## Sheets that contain sulfur: work function and density of states near the Fermi level

Listed below are 6 sheets that contain sulfur with their work function and density of states near the Fermi level. These are calculated values, obtained with PBE in Quantum ESPRESSO. The structures were not relaxed in these calculations but had been relaxed with PBE+D3(BJ) before.

| crystal | form | work function (eV) | DOS within 0.2 eV of the Fermi level (states/eV per atom) |
|---|---|---|---|
| ReWS4 | single layer | 4.373 | 0.5 |
| VS2 | 2 layers | 5.509 | 0.7 |
| NbWS4 | 2 layers | 5.912 | 0.5 |
| TaMoS4 | single layer | 5.917 | 0.4 |
| TaS2 | turned 180°, S over Ta | 5.926 | 0.7 |
| ZrMo2S6 | 2 layers | 5.999 | 0.6 |

As far as this table shows, the density of states near the Fermi level gives no clear indication of the work function.